Calculations with PET-OMAD-S+D3(BJ) in UPET give the Debye temperature and elastic constant C44 of 8 crystals of space group R3m, collected in the table.

| crystal | elastic Debye temperature (K) | C44 (GPa) |
|---|---|---|
| In7Sb2As5 | 214 | 20.4 |
| Al7Sb2As5 | 326 | 28.7 |
| GaAlP2 | 445 | 38.1 |
| Y2Al2Ga3N7 | 655 | 97.8 |
| Ga5As4P | 325 | 33.9 |
| YSc2In2N5 | 593 | 96.5 |
| Cd5Te2Se2S | 167 | 10.5 |
| Ga7Sb2As5 | 285 | 29.9 |

The highest Debye temperature belongs to Y2Al2Ga3N7 (655 K), the lowest to Cd5Te2Se2S (167 K). A higher Debye temperature mostly goes with a higher elastic constant C44. Al7Sb2As5 departs from this trend: its Debye temperature of 326 K exceeds the 325 K of Ga5As4P, yet its elastic constant C44 of 28.7 GPa is lower than the 33.9 GPa of Ga5As4P.